Density of states near the Fermi level, elastic constant C13, Young's modulus and minimum optical phonon frequency computed for crystals of three elements

The table below lists the density of states near the Fermi level, elastic constant C13, Young's modulus and minimum optical phonon frequency of 18 crystals of three elements, all calculated with PBEsol in Quantum ESPRESSO 7.5.

<table>
<tr><th>crystal</th><th>DOS within 0.2 eV of the Fermi level (states/eV per atom)</th><th>C13 (GPa)</th><th>Young's modulus (GPa)</th><th>min. optical phonon at Γ (cm⁻¹)</th></tr>
<tr><td>Cd3BN3 (P4/mmm)</td><td>0.081</td><td>73.68</td><td>86.5</td><td>51</td></tr>
<tr><td>SrAg2Ge2 (I4/mmm)</td><td>0.301</td><td>58.43</td><td>94.4</td><td>58</td></tr>
<tr><td>AlCuIr2 (P4/mmm)</td><td>0.935</td><td>212.41</td><td>282.6</td><td>73</td></tr>
<tr><td>CaPd2Ge2 (I4/mmm)</td><td>0.513</td><td>90.67</td><td>80.6</td><td>81</td></tr>
<tr><td>CuGeP2 (I-42d)</td><td>0.482</td><td>80.75</td><td>51.7</td><td>97</td></tr>
<tr><td>CuAgSn2 (P-3m1)</td><td>0.346</td><td>57.14</td><td>81.2</td><td>98</td></tr>
<tr><td>TiVAs (P4/nmm)</td><td>0.646</td><td>89.93</td><td>190.6</td><td>105</td></tr>
<tr><td>Hf2TiN3 (P-3m1)</td><td>0.337</td><td>194.75</td><td>442.0</td><td>114</td></tr>
<tr><td>TiNbRu6 (P4/mmm)</td><td>1.206</td><td>229.59</td><td>338.5</td><td>118</td></tr>
<tr><td>Zr2HfN3 (P-3m1)</td><td>0.301</td><td>188.56</td><td>414.0</td><td>126</td></tr>
<tr><td>SrFe2P2 (I4/mmm)</td><td>0.473</td><td>65.31</td><td>159.0</td><td>128</td></tr>
<tr><td>Zr2NbSi2 (P4/mbm)</td><td>0.413</td><td>102.52</td><td>272.4</td><td>129</td></tr>
<tr><td>Ga2CoRu (P4/mmm)</td><td>0.574</td><td>164.07</td><td>256.6</td><td>139</td></tr>
<tr><td>V2AlFe3 (P4/mmm)</td><td>0.842</td><td>150.79</td><td>292.1</td><td>148</td></tr>
<tr><td>TiWN (P3m1)</td><td>0.400</td><td>193.18</td><td>365.4</td><td>176</td></tr>
<tr><td>ZrHfC2 (P4/mmm)</td><td>0.141</td><td>106.27</td><td>436.3</td><td>186</td></tr>
<tr><td>TiTaC2 (R-3m)</td><td>0.294</td><td>170.99</td><td>537.4</td><td>193</td></tr>
<tr><td>TiNbC (R3m)</td><td>0.730</td><td>116.20</td><td>90.6</td><td>220</td></tr>
</table>

There is a tendency for a higher Young's modulus to go with a higher elastic constant C13. It is a tendency, not a strict rule. The tendency does not hold for ZrHfC2 and AlCuIr2. Although ZrHfC2 has a higher Young's modulus (436.3 GPa against 282.6 GPa), its elastic constant C13 (106.27 GPa) is lower than that of AlCuIr2 (212.41 GPa). Hf2TiN3 and ZrHfC2 have nearly the same Young's modulus (442.0 GPa and 436.3 GPa), but their elastic constant C13 differs clearly: 194.75 GPa against 106.27 GPa. Averaged over the 3 crystals that contain germanium, the elastic constant C13 is 76.62 GPa. For the remaining crystals the mean is 141.03 GPa. The elastic constant C13 is highest for TiNbRu6 (229.59 GPa) and lowest for CuAgSn2 (57.14 GPa).